# Change in volume per atom, distance to the site's neighbours and maximum gap near the Fermi level of point defects in crystals that contain magnesium, calculated values

I computed the change in volume per atom, distance to the site's neighbours and maximum gap near the Fermi level for 15 point defects in crystals that contain magnesium with r2SCAN+D4, using the unnamed code, and collect the results in the following table.

```
crystal      crystal structure                      defect  change in volume (%)  mean distance to neighbours (Å)  max. gap near the Fermi level (eV)
Mg2Si             antifluorite  Sb-doped, cell of 48 atoms                  0.70                           2.7909                               0.284
MgZn3O4                   P3m1   N-doped, cell of 32 atoms                  0.20                           1.9672                               1.065
Mg2SiO4                 spinel  As-doped, cell of 28 atoms                  9.14                           2.1438                               1.191
Mg2Si2AsP3                  C2                     16.7% S                  1.38                           2.4859                               1.203
MgSiP2                   I-42d  Ga-doped, cell of 64 atoms                  0.41                           2.3407                               1.536
MgZn6Te7                   R3m  Al-doped, cell of 42 atoms                  1.03                           2.6812                               1.658
MgZn4Te2Se3                 Cm                    6.67% As                 −0.13                           2.3929                               1.811
MgZnCd2S4                   Pm                    12.5% Cl                  1.94                           2.6308                               1.828
MgZnH4O4                  C2/m  Sb-doped, cell of 40 atoms                  7.52                           2.3606                               1.948
Mg2ZnO3                  P-3m1  Bi-doped, cell of 24 atoms                 10.24                           2.3227                               2.183
MgS                  rock salt                     3.7% As                  0.81                           2.6549                               2.591
Mg2Zn3S5                   R3m  Li-doped, cell of 40 atoms                 −0.76                           2.3623                               2.998
MgSe               zinc blende  Cl-doped, cell of 54 atoms                 −0.09                           2.6745                               3.241
Mg2BiAsO6                 Cmcm   S-doped, cell of 40 atoms                  3.39                           2.4765                               3.308
MgO                  rock salt   F-doped, cell of 32 atoms                  3.51                           2.2106                               5.175
```

In this table F-doped MgO has the largest maximum gap near the Fermi level, 5.175 eV, and Sb-doped Mg2Si the smallest, 0.284 eV. In this table I find no clear relation between the change in volume per atom and the maximum gap near the Fermi level.